Table lists 9 crystals of four elements with maximum atomic spin moment and band gap on the k-point mesh, calculated with r2SCAN in VASP. Relaxation was done separately, with PBE+U. A gap below 0.1 eV counts as zero. The mean atomic mass column comes from the formula, not from the calculations.

```
crystal,max. spin moment of an atom (μB),gap on the k-point mesh (eV),mean atomic mass (u)
TiVCuO4 (C2/m),1.9,0.00,32.3
Cs2Mn3CuF12 (R-3m),4.0,0.00,40.1
Sr2LuMn3O7 (Pmmm),4.1,0.00,48.2
BaCaV2O6 (Cmcm),0.9,0.00,37.5
Cs2Cr3CuF12 (R-3m),3.0,0.00,39.6
LiFeAsO4 (Pnma),3.6,0.64,28.8
LiTiMnO4 (C2/c),3.7,1.01,24.8
Co4B3BiO10 (Cm),2.7,1.52,35.4
MgMn3NiO8 (R-3m),3.0,1.98,28.9
```

Range of maximum atomic spin moment: from 0.9 μB for BaCaV2O6 to 4.1 μB for Sr2LuMn3O7. No clear relation between mean atomic mass and maximum atomic spin moment in this table. The 4 crystals that contain manganese average 3.7 μB in maximum atomic spin moment. The others average 2.4 μB.